## Crystals of space group P-3m1, calculated density of states near the Fermi level and lattice parameter a

Listed: 6 crystals of space group P-3m1, with their density of states near the Fermi level and lattice parameter a from r2SCAN+SOC calculations in the unnamed code.

```
crystal  DOS within 0.2 eV of the Fermi level (states/eV per atom)  a (Å)
IrRu                                                           0.9  2.719
PdRu                                                           1.3  2.725
RuMo                                                           1.0  2.731
Sc2TiN3                                                        0.2  3.103
Sc2HfN3                                                        0.2  3.184
Sc2ZrN3                                                        0.2  3.200
```

The 3 crystals that contain ruthenium have a mean density of states near the Fermi level of 1.1 states/eV per atom, the others one of 0.2 states/eV per atom. The density of states near the Fermi level tends to be lower where the lattice parameter a is larger. This does not hold for PdRu and IrRu. The lattice parameter a of PdRu, 2.725 Å, exceeds the 2.719 Å of IrRu, but the density of states near the Fermi level of PdRu is higher: 1.3 states/eV per atom against 0.9 states/eV per atom.